Listed: 7 crystals that contain boron, with their formation energy, mean nearest-neighbour distance and density from r2SCAN+rVV10 calculations in the unnamed code. Unlike the other columns, the mean atomic mass is not a result of the calculations but of the formula.

| crystal | structure | formation energy (eV/atom) | mean atomic mass (u) | mean nearest-neighbour distance (Å) | density (g/cm³) |
|---|---|---|---|---|---|
| BN | P6_3/mmc | -1.41 | 12.4 | 1.4432 | 2.3 |
| Al4B4AsN7 | Pm | -0.87 | 20.3 | 1.5935 | 2.7 |
| B3PN2 | Cmcm | -0.67 | 15.2 | 1.5346 | 2.3 |
| AgBP2S6 | C2 | -0.24 | 37.3 | 2.0385 | 3.0 |
| AlBPN | Amm2 | -0.21 | 20.7 | 1.7648 | 2.3 |
| AlB5P2N4 | P3m1 | -0.13 | 16.6 | 1.6728 | 2.3 |
| InB2PN2 | Amm2 | -0.06 | 32.6 | 1.6093 | 3.9 |

Mean atomic mass and mean nearest-neighbour distance mostly rise together: a higher mean atomic mass usually means a larger mean nearest-neighbour distance. Counterexample: Al4B4AsN7 and AlB5P2N4. Mean atomic mass: 20.3 u and 16.6 u. Mean nearest-neighbour distance: 1.5935 Å and 1.6728 Å. So Al4B4AsN7 has the higher mean atomic mass and yet the smaller mean nearest-neighbour distance. Of all entries, AgBP2S6 has the largest mean nearest-neighbour distance and BN the smallest: 2.0385 Å and 1.4432 Å.